We calculate the density of states near the Fermi level and mean nearest-neighbour distance of 9 crystals of space group I4_1/amd with LDA, using GPAW 26.7.0, and collect the results below.

| crystal | DOS within 0.2 eV of the Fermi level (states/eV per atom) | mean nearest-neighbour distance (Å) |
|---|---|---|
| SrSi2 | 0.268 | 2.583 |
| Ge | 0.381 | 2.632 |
| GaCuSe2 | 0.403 | 2.570 |
| Ti2N | 0.407 | 2.017 |
| Al | 0.489 | 2.695 |
| In | 0.515 | 2.985 |
| NbAl | 0.527 | 2.742 |
| Bi | 0.527 | 3.203 |
| NbMo | 0.601 | 2.743 |

Bi tops the table in mean nearest-neighbour distance with 3.203 Å. Ti2N sits at the bottom with 2.017 Å. Crystals with a larger mean nearest-neighbour distance mostly have a higher density of states near the Fermi level as well. SrSi2 and Ti2N go the other way. SrSi2 has the larger mean nearest-neighbour distance, 2.583 Å against 2.017 Å, and still its density of states near the Fermi level is lower, 0.268 states/eV per atom against 0.407 states/eV per atom. The mean nearest-neighbour distance hardly separates SrSi2 (2.583 Å) from GaCuSe2 (2.570 Å), while the density of states near the Fermi level does: 0.268 states/eV per atom against 0.403 states/eV per atom.